For 9 crystals of space group Pm-3m, the mean nearest-neighbour distance, bulk modulus, Debye temperature and longitudinal speed of sound were calculated with PBEsol, using VASP. The results are given in the table below.

\begin{tabular}{lrrrr}
\hline
crystal & mean nearest-neighbour distance (Å) & bulk modulus (GPa) & elastic Debye temperature (K) & longitudinal speed of sound (km/s) \\
\hline
Mn3InC & 2.0899 & 211.80 & 554.5 & 6.651 \\
CeRh3B & 2.2620 & 206.84 & 334.9 & 5.263 \\
ZnCd3O4 & 2.3121 & 152.90 & 371.5 & 5.319 \\
Sc4AsP3 & 2.6481 & 101.01 & 505.1 & 6.920 \\
Cd4S3O & 2.6315 & 91.86 & 313.3 & 4.746 \\
Ce3InO & 2.6050 & 82.77 & 293.5 & 4.291 \\
Cd4Te3Se & 2.9622 & 59.28 & 204.5 & 3.542 \\
Sr4Se3O & 3.0106 & 49.71 & 292.1 & 4.507 \\
Ba3PbO & 2.9519 & 39.79 & 208.4 & 3.363 \\
\hline
\end{tabular}

The table shows a tendency for the bulk modulus to be lower in crystals whose mean nearest-neighbour distance is larger. One exception concerns Sc4AsP3 and Ce3InO. The mean nearest-neighbour distance is larger for Sc4AsP3 (2.6481 Å) than for Ce3InO (2.6050 Å), while the bulk modulus of Sc4AsP3, at 101.01 GPa, is higher than that of Ce3InO, at 82.77 GPa.

The bulk modulus is highest for Mn3InC, at 211.80 GPa, and lowest for Ba3PbO, at 39.79 GPa. Among the crystals listed, 5 contain oxygen. Their mean bulk modulus is 83.41 GPa, compared with 144.73 GPa for the rest.